### Point defects in crystals that contain tantalum, calculated maximum shift of a host atom and density of states near the Fermi level

For 12 point defects in crystals that contain tantalum, maximum shift of a host atom and density of states near the Fermi level were calculated with PBE using the unnamed code. The results are tabulated below.

```
crystal    crystal structure                                                                   defect  max. shift of a host atom (Å)  DOS within 0.4 eV of the Fermi level (states/eV per atom)
Ta2NbN3                  P-6                               Ta vacancy (6-fold site), cell of 35 atoms                          0.110                                                        0.2
Ta2AsP                  Imm2                                        Li interstitial, cell of 37 atoms                          0.160                                                        0.2
TaAgS3                  Cmcm                               S vacancy (10-fold site), cell of 29 atoms                          1.372                                                        0.2
Ta2VN3                    P3                                V vacancy (3-fold site), cell of 35 atoms                          0.060                                                        0.3
HfTa3C4                 R-3m  C interstitial, +3% biaxial strain in the (111) plane, cell of 33 atoms                          0.357                                                        0.3
TaNbVN3                 Amm2                                              V vacancy, cell of 29 atoms                          0.161                                                        0.3
TaSiC2                P6_3mc                                         C interstitial, cell of 33 atoms                          0.421                                                        0.3
TaNbAsP                 Imm2                                              P vacancy, cell of 35 atoms                          0.058                                                        0.3
TaW3Si8               I4/mmm                Si vacancy (next to 5 Si, 2 Ta and 3 W), cell of 23 atoms                          0.112                                                        0.4
TaC                   P6_3mc                                         C interstitial, cell of 37 atoms                          0.307                                                        0.4
Ta2SiGe                 Imm2                                             Ta vacancy, cell of 31 atoms                          0.249                                                        0.5
Ta3Mn3Sb2               Pmm2                        Mn-on-Sb antisite (site 1 of 2), cell of 32 atoms                          0.251                                                        0.8
```

No clear link between the maximum shift of a host atom and the density of states near the Fermi level appears here. The maximum shift of a host atom is largest for the S vacancy in TaAgS3, at 1.372 Å, and smallest for the P vacancy in TaNbAsP, at 0.058 Å.